### Calculated maximum gap near the Fermi level and change in volume per atom of aluminium-doped crystals that contain oxygen

For 7 aluminium-doped crystals that contain oxygen we calculated the maximum gap near the Fermi level and change in volume per atom with PBE, using the unnamed code. The results are collected in the table below.

| crystal | crystal structure | defect | max. gap near the Fermi level (eV) | change in volume (%) |
|---|---|---|---|---|
| NbVZnCdO7 | P1 | Al-doped, cell of 44 atoms | 2.442 | -3.29 |
| Cd2SnO4 | Pbam | Al-doped, cell of 28 atoms | 0.340 | -1.76 |
| Y2O3 | P-3m1 | Al-doped, cell of 45 atoms | 4.218 | -0.34 |
| Zn3CdO4 | Pm | Al-doped, −1.5% biaxial strain in the (001) plane, cell of 32 atoms | 0.415 | -0.17 |
| In4SiGe3O14 | R-3m | Al-doped, cell of 44 atoms | 1.206 | -0.09 |
| Mg3ZnO4 | P2/m | Al-doped, cell of 32 atoms | 2.561 | 0.90 |
| WSiO4 | I-4m2 | Al-doped, cell of 24 atoms | 2.156 | 6.39 |

The largest maximum gap near the Fermi level in the table is that of Al-doped Y2O3 (4.218 eV), and the smallest is that of Al-doped Cd2SnO4 (0.340 eV). For the crystals in the table, the change in volume per atom and the maximum gap near the Fermi level appear to be unrelated. Of the crystals in the table, 3 contain cadmium. Their mean maximum gap near the Fermi level is 1.066 eV, whereas the remaining crystals average 2.535 eV.